# Calculated density of states near the Fermi level, band gap, formation energy and volume per atom for a set of crystals that contain hydrogen

The table below lists the density of states near the Fermi level, band gap, formation energy and volume per atom of 11 crystals that contain hydrogen, calculated with PBE+D3(BJ) in VASP 6.6.1.

| crystal | structure | DOS within 0.2 eV of the Fermi level (states/eV per atom) | band gap (eV) | formation energy (eV/atom) | volume per atom (Å³) |
|---|---|---|---|---|---|
| NbSbH8 | C2/m | 0.2 | 0.000 | 0.537 | 7.564 |
| NbSbH8 | Cmmm | 0.3 | 0.000 | 0.359 | 9.170 |
| CoSnH3 | Cmcm | 0.4 | 0.000 | 0.160 | 9.988 |
| AlAuH4 | Cmmm | 0.1 | 0.000 | 0.242 | 10.175 |
| NiSnH3 | Cmcm | 0.1 | 0.000 | 0.120 | 11.172 |
| InAuH4 | Cmmm | 0.1 | 0.000 | 0.328 | 11.720 |
| Li2PH2Cl | Amm2 | 0.1 | 0.000 | -0.675 | 13.844 |
| CdHgH2F2 | Cmmm | 0.1 | 0.000 | -0.670 | 14.425 |
| Ag2PH2Cl | Amm2 | 0.1 | 0.000 | 0.084 | 15.126 |
| TaNbH2S6 | R3 | 0.2 | 0.000 | -0.543 | 16.062 |
| TaNbH2Se6 | R3 | 0.3 | 0.000 | -0.310 | 18.512 |

Sorting the table by volume per atom shows the formation energy mostly decreasing as the volume per atom increases. The rule does not hold for every pair. Although TaNbH2Se6 has the larger volume per atom (18.512 Å³, compared with 13.844 Å³ for Li2PH2Cl), its formation energy of -0.310 eV/atom is higher than the -0.675 eV/atom of Li2PH2Cl. The same kind of exception appears for InAuH4 and CoSnH3. With 11.720 Å³, InAuH4 has a larger volume per atom than CoSnH3, which has 9.988 Å³. Even so, the formation energy of InAuH4 (0.328 eV/atom) is higher than that of CoSnH3 (0.160 eV/atom).